Volume per atom and density of crystals that contain oxygen

Calculations with SevenNet-0 in SevenNet 0.13.0 were carried out for 11 crystals that contain oxygen. The table lists the resulting volume per atom and density. The mean atomic mass was not a result of the calculations. It followed from the chemical formula.

| crystal | structure | mean atomic mass (u) | volume per atom (Å³) | density (g/cm³) |
|---|---|---|---|---|
| LiCdPO4 | Pnma | 30.62 | 12.075 | 4.211 |
| ZrNbSi2O8 | I-4m2 | 30.69 | 11.125 | 4.581 |
| Si2Sb2O7 | Fd-3m | 37.43 | 10.778 | 5.766 |
| LiBiO3 | R-3 | 52.78 | 13.059 | 6.712 |
| GaInO3 | Pna2_1 | 46.51 | 11.099 | 6.958 |
| ScNbPb2O6 | Amm2 | 64.83 | 14.515 | 7.416 |
| Ba4ZrHfPb2O12 | P4/mmm | 71.27 | 15.743 | 7.517 |
| ScNbPb2O6 | P4/mmm | 64.83 | 13.937 | 7.724 |
| ZrNbPb2O6 | P4mm | 69.45 | 14.592 | 7.903 |
| LuAl2BiO6 | R32 | 53.39 | 10.528 | 8.421 |
| ZrRuPb2O6 | Fm-3m | 70.27 | 13.681 | 8.529 |

Crystals with a higher mean atomic mass generally had a higher density as well. Against the tendency, Ba4ZrHfPb2O12 shows a higher mean atomic mass than LuAl2BiO6 (71.27 u vs. 53.39 u), while its density is lower (7.517 g/cm³ vs. 8.421 g/cm³).

The lower density of Ba4ZrHfPb2O12 compared with LuAl2BiO6 came from its volume per atom of 15.743 Å³, against 10.528 Å³. Density equals mean atomic mass divided by volume per atom, so the larger volume outweighed the heavier atoms of Ba4ZrHfPb2O12. The highest density in the table belonged to ZrRuPb2O6, at 8.529 g/cm³, and the lowest to LiCdPO4, at 4.211 g/cm³. The mean density was 7.818 g/cm³ among the 5 crystals that contain lead and 6.108 g/cm³ among the rest.